For 14 silicon vacancies, the table gives the density of states near the Fermi level and defect formation energy. The calculations used r2SCAN as implemented in VASP.

| crystal | crystal structure | defect | DOS within 0.4 eV of the Fermi level (states/eV per atom) | defect formation energy (eV) |
|---|---|---|---|---|
| Si2GeSnC2 | P3m1 | Si vacancy (next to 4 Ge), cell of 35 atoms | 0.10 | -0.64 |
| Si5GeC4 | Imm2 | Si vacancy (next to 2 C), cell of 29 atoms | 0.13 | 0.76 |
| LiRh2Si2 | P4/mbm | Si vacancy, cell of 29 atoms | 0.24 | 1.05 |
| ZrSi2 | Cmcm | Si vacancy (next to 4 Si and 4 Zr), cell of 53 atoms | 0.21 | 1.36 |
| Si3Sn | P-6m2 | Si vacancy (next to 1 Si and 3 Sn), cell of 31 atoms | 0.17 | 1.39 |
| ZrTiSi4 | Amm2 | Si vacancy (site 3 of 4), cell of 29 atoms | 0.28 | 1.47 |
| Ba5Si3 | P4/ncc | Si vacancy (next to 9 Ba), cell of 31 atoms | 0.56 | 1.75 |
| LaSi | Pnma | Si vacancy, cell of 31 atoms | 0.82 | 2.26 |
| W2MoSi5Ge | Cm | Si vacancy (next to 3 Ge, 1 Mo, 2 Si and 4 W), cell of 26 atoms | 0.36 | 2.32 |
| Pd5PtSi2Ge | Pm | Si vacancy (next to 8 Pd and 1 Pt), cell of 26 atoms | 0.34 | 2.70 |
| HfTi7Si8 | Pm | Si vacancy (site 7 of 8), cell of 31 atoms | 0.49 | 2.72 |
| W4MoSi10 | Immm | Si vacancy (next to 1 Mo, 5 Si and 4 W), cell of 29 atoms | 0.31 | 2.73 |
| Nb10Si6C | P-31m | Si vacancy, cell of 33 atoms | 0.46 | 3.46 |
| MoSiC2 | P3m1 | Si vacancy (site 2 of 2), cell of 31 atoms | 0.42 | 6.38 |

- The Si vacancy in MoSiC2 has the highest defect formation energy, at 6.38 eV, and the Si vacancy in Si2GeSnC2 the lowest, at -0.64 eV.
- Where the density of states near the Fermi level is higher, the defect formation energy is usually higher too.
- Compare the Si vacancy in Ba5Si3 and the Si vacancy in W4MoSi10. The density of states near the Fermi level is 0.56 states/eV per atom for the Si vacancy in Ba5Si3 and 0.31 states/eV per atom for the Si vacancy in W4MoSi10. The defect formation energy of the Si vacancy in Ba5Si3, 1.75 eV, is nevertheless lower than that of the Si vacancy in W4MoSi10, 2.73 eV.
- The mean defect formation energy is 3.81 eV over the 3 crystals that contain molybdenum and 1.66 eV over the remaining ones.

Each defect is neutral, and its energy is for atoms exchanged with the pure elements.